## The volume per atom and elastic constant C12 of crystals that contain oxygen

For 8 crystals that contain oxygen, the table gives the volume per atom and elastic constant C12. The values come from calculations with PET-OMAD-S, carried out in UPET 0.3.1.

| crystal | structure | volume per atom (Å³) | C12 (GPa) |
|---|---|---|---|
| La3Si2N3O4 | I-4m2 | 11.85 | 218.3 |
| VAlO4 | I4_1/a | 10.18 | 138.2 |
| Ba2YNbO6 | Fm-3m | 14.91 | 68.2 |
| YOF | R-3m | 12.89 | 95.5 |
| SnPbO3 | cubic perovskite | 13.52 | 92.5 |
| HfO2 | Pa-3 | 11.25 | 154.1 |
| PbSb2O6 | P-31m | 14.74 | 108.0 |
| ScGaO3 | R3c | 10.59 | 163.2 |

Of all crystals in the table, Ba2YNbO6 has the largest volume per atom, at 14.91 Å³. The smallest volume per atom belongs to VAlO4, at 10.18 Å³. As a rule, a higher elastic constant C12 goes with a smaller volume per atom, though the rule need not hold for every pair. One exception is La3Si2N3O4. Its elastic constant C12 of 218.3 GPa exceeds the 138.2 GPa of VAlO4, but its volume per atom (11.85 Å³) is larger than that of VAlO4 (10.18 Å³).